For 10 crystals that contain zirconium, the table gives the band gaps that vdW-DF-cx calculations in VASP 6.6.1 yield. PBE provides the relaxed crystal structures that these calculations start from. Unlike the other columns, the mean atomic mass comes from the formula alone, not from the calculations.

| crystal | structure | band gap (eV) | mean atomic mass (u) |
|---|---|---|---|
| ZrHfO4 | P2_1/c | 3.658 | 56 |
| Zr2TiPb3O9 | Amm2 | 2.701 | 66 |
| Zr2TiTaSi4 | Pmm2 | 0.000 | 65 |
| Sr2ZrHfO6 | P4/mcc | 3.808 | 54 |
| ZrSiC2 | P6_3mc | 0.710 | 36 |
| ZrHf | R-3m | 0.000 | 135 |
| ScZr3 | Cu3Au type | 0.000 | 80 |
| Zr3TaSi2Ge2 | Pm | 0.000 | 82 |
| ZrTiO4 | P4/nbm | 2.841 | 34 |
| BaZr2PbO6 | Pmm2 | 3.338 | 62 |

As a rule, the band gap is smaller where the mean atomic mass is higher. BaZr2PbO6 runs against this tendency: its mean atomic mass is higher than that of ZrSiC2 (62 u against 36 u), yet its band gap is larger (3.338 eV against 0.710 eV). A similar mean atomic mass, 66 u for Zr2TiPb3O9 and 65 u for Zr2TiTaSi4, does not bring a similar band gap. The values are 2.701 eV and 0.000 eV.